A table of density of states near the Fermi level and maximum atomic spin moment for films with (10-11) faces

The values in the following table, the density of states near the Fermi level and maximum atomic spin moment of 7 films with (10-11) faces, were obtained from r2SCAN calculations in the unnamed plane-wave code.

\begin{tabular}{lrrrr}
\hline
crystal & crystal structure & film & DOS within 0.2 eV of the Fermi level (states/eV per atom) & max. spin moment of an atom (μB) \\
\hline
FeSn(10-11) & P6/mmm & 8.4 Å & 0.473 & 2.89 \\
InFe4Sn3(10-11) & – & 8 Å, In at the surface & 0.514 & 2.92 \\
Fe4GeSn3(10-11) & – & 8 Å, Ge at the surface & 0.456 & 2.83 \\
Mn2ZnO6(10-11) & P-31m & 11.9 Å & 0.282 & 2.43 \\
Ni(10-11) & R-3m & 10.5 Å & 1.068 & 0.91 \\
Fe4Sn3Pb(10-11) & – & 8 Å, Pb at the surface & 0.460 & 2.94 \\
AlGaFe3(10-11) & R-3m & 12.5 Å & 0.491 & 2.72 \\
\hline
\end{tabular}

For these crystals, there is no evident connection between the density of states near the Fermi level and the maximum atomic spin moment. At 1.068 states/eV per atom, the density of states near the Fermi level of Ni(10-11) is the highest in the table. At the other end stands Mn2ZnO6(10-11), whose density of states near the Fermi level of 0.282 states/eV per atom is the lowest.